### The layer spacing, energy above the bulk and mean nearest-neighbour distance of sheets that contain lead

Calculations with r2SCAN+rVV10 in the unnamed code provided the layer spacing, energy above the bulk and mean nearest-neighbour distance of 9 sheets that contain lead, which are listed in the table below.

| crystal | form | layer spacing (Å) | energy above the bulk (J/m²) | mean nearest-neighbour distance (Å) |
|---|---|---|---|---|
| PbBi2Te4 | 2 layers | 14.29 | 0.3 | 3.1272 |
| SnPbTeSe2 | 3 layers | 10.12 | 0.4 | 2.8429 |
| SiPbTeC | 2 layers | 8.44 | 0.2 | 2.1325 |
| PbI2 | 3 layers | 7.05 | 0.2 | 3.2364 |
| PbBr2 | 4 layers | 6.26 | 0.2 | 3.0413 |
| PbSnS2 | 2 layers | 5.85 | 0.6 | 2.6106 |
| SnPb3O4 | 2 layers | 5.07 | 0.5 | 2.2434 |
| ZnPbO2 | 4 layers | 4.35 | 0.5 | 2.0810 |
| PbSeO3 | 2 layers | 4.22 | 0.9 | 1.8299 |

The layer spacing and the mean nearest-neighbour distance tend to rise together: where the layer spacing is larger, the mean nearest-neighbour distance is mostly larger too. The trend does not hold for SnPbTeSe2 and PbI2. Although the layer spacing of SnPbTeSe2 is larger, at 10.12 Å compared with 7.05 Å, its mean nearest-neighbour distance is smaller: 2.8429 Å against 3.2364 Å. A further exception is SiPbTeC against PbBr2: its layer spacing is larger (8.44 Å against 6.26 Å), yet its mean nearest-neighbour distance is smaller (2.1325 Å against 3.0413 Å). A mean layer spacing of 10.95 Å is found for the 3 crystals that contain tellurium, compared with 5.47 Å for the rest. Of all entries, PbBi2Te4 shows the largest layer spacing and PbSeO3 the smallest, with values of 14.29 Å and 4.22 Å.